For this part of the work we calculated the mean nearest-neighbour distance and formation energy of 13 crystals of two elements, using r2SCAN as implemented in VASP 6.6.1, and the results are collected in the table below.

| crystal | mean nearest-neighbour distance (Å) | formation energy (eV/atom) |
|---|---|---|
| AlN (zinc blende) | 1.891 | -1.67 |
| Ge7C (P-43m) | 2.236 | 0.31 |
| NiSi (Pmmn) | 2.333 | -0.42 |
| Al3Co2 (P-3m1) | 2.402 | -0.38 |
| Cu3Ir (Fm-3m) | 2.523 | 0.17 |
| GeSn (P-3m1) | 2.626 | 0.04 |
| IrRu5 (R32) | 2.651 | -0.04 |
| ScRu2 (P6_3/mmc) | 2.673 | -0.42 |
| TaRu (R-3m) | 2.706 | -0.03 |
| LiBi (NiAs type) | 2.795 | -0.21 |
| TiAu (CsCl type) | 2.822 | -0.39 |
| BaGe3 (R-3m) | 2.869 | -0.28 |
| SnBi (CsCl type) | 3.358 | 0.23 |

Of all the entries, Ge7C shows the highest formation energy, namely 0.31 eV/atom, and AlN the lowest, namely -1.67 eV/atom. We see no clear relation between the formation energy and the mean nearest-neighbour distance in this table.